Calculations with HSE03 in the unnamed plane-wave code were carried out for 8 crystals that contain silicon, and the resulting minimum direct gaps are tabulated below. The crystal structures had been relaxed with r2SCAN before these calculations were made. The mean atomic mass is included for reference. It is fixed by the formula and does not come from the calculations.

```
crystal	structure	minimum direct gap (eV)	mean atomic mass (u)
HfSi5C6	P3m1	1.87	33
YScSi2O7	C2	6.51	27
SiO2	P6_422	7.42	20
TiSi5C6	P3m1	2.10	22
TiFe2Si	Heusler	1.89	47
SiC2	P3m1	3.95	17
ZrSi5C6	P3m1	1.51	25
Si7Ge4Sn	Cm	0.42	50
```

At one end of the range lies SiO2, whose minimum direct gap of 7.42 eV is the largest in the table. At the other end lies Si7Ge4Sn, with 0.42 eV. On the whole, a higher mean atomic mass is accompanied by a smaller minimum direct gap, though some exceptions occur. An exception to this is found in YScSi2O7 and TiSi5C6. The mean atomic mass of YScSi2O7 is higher (27 u against 22 u), yet its minimum direct gap is larger, at 6.51 eV compared with 2.10 eV. The series TiSi5C6 2.10 eV, ZrSi5C6 1.51 eV, HfSi5C6 1.87 eV may be considered. A single element is replaced by the next one down its group each time, yet no steady trend in minimum direct gap is found.